Change in volume per atom and distance to the site's neighbours of point defects in crystals that contain silicon

The table below has 12 point defects in crystals that contain silicon in it. The columns are change in volume per atom and distance to the site's neighbours. None of it is measured. It all comes from CHGNet 0.3.0 runs in the chgnet package.

| crystal | crystal structure | defect | change in volume (%) | mean distance to neighbours (Å) |
|---|---|---|---|---|
| Si7Sn | P-4m2 | P-doped, cell of 32 atoms | -0.443 | 2.363 |
| NiPdSi2 | Pmm2 | 6.25% C | 0.183 | 2.592 |
| Si3N4 | P6_3/m | 8.33% Ga | 2.521 | 1.887 |
| WSi2 | P6_222 | 5.56% Sb | 3.061 | 2.785 |
| SiGe2Sn | P6_3mc | 12.5% Nb, +0.8% biaxial strain in the (0001) plane | -0.232 | 2.496 |
| Si3Ge3N8 | Pm | 8.33% Al | 0.010 | 1.858 |
| SiGeO4 | Cmmm | 12.5% Sb | 3.060 | 1.976 |
| Si | C2/m | 12.5% Ga | 1.992 | 2.488 |
| Si5Ge2Sn | R3m | Sb-doped, cell of 32 atoms | 0.302 | 2.628 |
| PdPtSi2 | P2_1/m | 12.5% Ag | 0.354 | 2.753 |
| Si5Ge | C2/m | 3.33% As | 0.120 | 2.421 |
| Si5Sn | C2/m | Al-doped, cell of 36 atoms | -0.924 | 2.501 |

Which crystal has the largest change in volume per atom? That's WSi2 with 5.56% Sb, at 3.061 %. The smallest belongs to Al-doped Si5Sn, at -0.924 %. Compare the change in volume per atom with the distance to the site's neighbours. There's no clear pattern in this table. Split the table. The 4 crystals that contain tin have a mean change in volume per atom of -0.324 %. The others have 1.413 %.